12 crystals of space group Fm-3m. Columns: densities. Values calculated with PBE, run in VASP. Note on mean atomic mass: derived from the formula only.

| crystal | density (g/cm³) | mean atomic mass (u) |
|---|---|---|
| Si | 2.8 | 28.09 |
| AgI6 | 5.4 | 124.18 |
| CaTi6 | 3.8 | 46.75 |
| Co3As | 8.9 | 62.93 |
| Ba7B | 3.0 | 121.52 |
| Ge3N | 6.3 | 57.97 |
| HfO3 | 10.2 | 56.62 |
| AsSe3 | 6.4 | 77.96 |
| AuAs3 | 9.2 | 105.43 |
| Zn | 6.3 | 65.38 |
| Ag3F | 8.6 | 85.65 |
| Zn2PtF6 | 5.5 | 48.87 |

The highest density belongs to HfO3 (10.2 g/cm³) and the lowest to Si (2.8 g/cm³). No clear relation between mean atomic mass and density in this table.